Crystals that contain scandium: calculated volume per atom and density

Using MACE-MPA-0+D3(BJ) calculations run in MACE, the volume per atom and density were determined for 13 crystals that contain scandium. The results are shown below. Of the quantities in the table, the mean atomic mass is the one that follows from the formula rather than from a calculation.

```
crystal           volume per atom (Å³)  mean atomic mass (u)  density (g/cm³)
Sc3InN4 (Cmmm)                  11.460                    38            5.537
ScHO2 (Cmc2_1)                  10.441                    19            3.100
ScAlN2 (Pmmn)                    9.801                    25            4.233
ScAl2InN4 (Pm)                  12.443                    34            4.500
ScInO3 (C2/m)                   12.784                    42            5.397
La2ScAlO6 (I4/m)                11.968                    45            6.184
ScAlN2 (R-3m)                    9.731                    25            4.264
LaScAl2O6 (Imm2)                10.322                    33            5.370
Sc2AlGaN4 (Imm2)                10.204                    30            4.936
ScN (P6_3/mmc)                  13.073                    29            3.745
ScGaN2 (P4/mmm)                 10.543                    36            5.619
ScAgBr4 (P2/m)                  28.423                    79            4.600
ScNbO4 (P2/c)                   11.823                    34            4.725
```

- Among all entries, the largest volume per atom is found for ScAgBr4 and the smallest volume per atom for ScAlN2 (R-3m), with values of 28.423 Å³ and 9.731 Å³ respectively.
- In these crystals, a larger volume per atom generally goes along with a higher mean atomic mass.
- A counterexample is provided by ScN, whose volume per atom of 13.073 Å³ is larger than the 11.460 Å³ of Sc3InN4, while its mean atomic mass of 29 u is lower than that of Sc3InN4, which is 38 u.